# The work function and surface energy of films with (0001) faces

The table below holds 10 films with (0001) faces. Its columns give the work function and surface energy. The values come from calculations with PBE in ABINIT 10.8.3.

```
crystal      crystal structure    film  work function (eV)  surface energy (J/m²)
Ir2Ru(0001)          CdI2 type  13.4 Å                 5.3                    2.0
Ru(0001)                   hcp  12.9 Å                 5.0                    2.6
Ag(0001)                   hcp  12.0 Å                 4.4                    0.8
Ti(0001)                   hcp  16.2 Å                 4.4                    1.9
Al2Cu(0001)          CdI2 type  12.4 Å                 4.3                    1.2
Te(0001)                P3_121   4.0 Å                 4.1                    0.4
Al(0001)                   hcp   9.4 Å                 4.0                    0.8
LiAg2(0001)              P-3m1  20.5 Å                 4.0                    0.6
In(0001)                  R-3m   9.8 Å                 4.0                    0.3
Pb(0001)                   hcp   5.8 Å                 3.7                    0.2
```

Crystals with a larger work function mostly have a higher surface energy as well. This is a tendency, not a strict rule. One exception is Te(0001) against Al(0001). Te(0001) has the larger work function (4.1 eV against 4.0 eV). Yet its surface energy is lower: 0.4 J/m² against 0.8 J/m². The work function is largest for Ir2Ru(0001) (5.3 eV). It is smallest for Pb(0001) (3.7 eV).